Change in volume per atom and maximum gap near the Fermi level of thallium-doped crystals

12 thallium-doped crystals, change in volume per atom and maximum gap near the Fermi level. All values calculated with PBEsol in the unnamed code.

```
crystal     crystal structure                      defect  change in volume (%)  max. gap near the Fermi level (eV)
SiSn6O8                 F-43m  Tl-doped, cell of 30 atoms                −1.086                                 1.0
ZrTi2Pb3O9                 Pm  Tl-doped, cell of 30 atoms                −0.393                                 1.7
ZrTiPb2O6                Pmm2  Tl-doped, cell of 40 atoms                −0.174                                 2.0
Nb2FePtSn2              I-42d  Tl-doped, cell of 24 atoms                 0.439                                 0.4
MgInAg2F7                Imma  Tl-doped, cell of 44 atoms                 0.790                                 0.9
BaIn2O4                P2_1/m  Tl-doped, cell of 28 atoms                 1.063                                 1.9
ZnCdSi2As4                I-4  Tl-doped, cell of 40 atoms                 1.270                                 0.7
Y2CdS4                 spinel  Tl-doped, cell of 28 atoms                 1.483                                 0.2
Al4C3                    R-3m  Tl-doped, cell of 49 atoms                 1.819                                 1.4
Zn3AlInO6                 R3m  Tl-doped, cell of 44 atoms                 2.484                                 0.8
SiN2                     Pa-3  Tl-doped, cell of 48 atoms                 3.984                                 4.0
AlAgO2               P6_3/mmc  Tl-doped, cell of 32 atoms                 5.529                                 1.1
```

In this table, maximum gap near the Fermi level does not follow change in volume per atom in any clear way. Of the crystals listed, Tl-doped AlAgO2 has the largest change in volume per atom and Tl-doped SiSn6O8 the smallest.